The table below contains 17 crystals that contain silver, together with their density, formation energy and bulk modulus as calculated in GPAW 26.7.0 with r2SCAN.

```
crystal,structure,density (g/cm³),formation energy (eV/atom),bulk modulus (GPa)
AlCd2AgTe4,I-42m,5.5,-0.50,43.9
LiAg2Sn,Heusler,7.8,-0.19,69.0
ZnAlCdAgS4,I-4,4.2,-0.92,70.3
AgInTe2,P-4m2,5.9,-0.37,42.7
In2AgAsSe2,I-4m2,5.6,-0.48,53.5
GaAgHg2Se2S2,Fmm2,6.5,-0.42,57.7
Zn2AlAgS4,I-42m,4.0,-0.96,75.9
AlGaAg2Te4,I-4,5.6,-0.40,47.4
Li2InAg,F-43m,5.6,-0.32,48.6
CdAg,CsCl type,9.8,-0.07,89.3
GaAgHg2Se4,I-42m,6.8,-0.41,53.8
NbAg3Te3Se,R3m,5.7,-0.37,21.8
CdAg2SiS4,I-42m,4.5,-0.57,63.9
GaInAg2S4,I-42m,4.8,-0.60,65.0
ZnAg,CsCl type,9.3,-0.03,109.9
InCd2AgSe4,I-42m,5.6,-0.64,51.9
Ga2AgAsSeS,C222_1,5.2,-0.52,65.2
```

Of all crystals listed, ZnAg has the highest bulk modulus (109.9 GPa), while NbAg3Te3Se has the lowest (21.8 GPa). In this set of crystals, the bulk modulus does not follow the formation energy in any recognizable way. Separating the 3 crystals that contain zinc from the rest gives a mean bulk modulus of 85.4 GPa for the former and 55.3 GPa for the latter.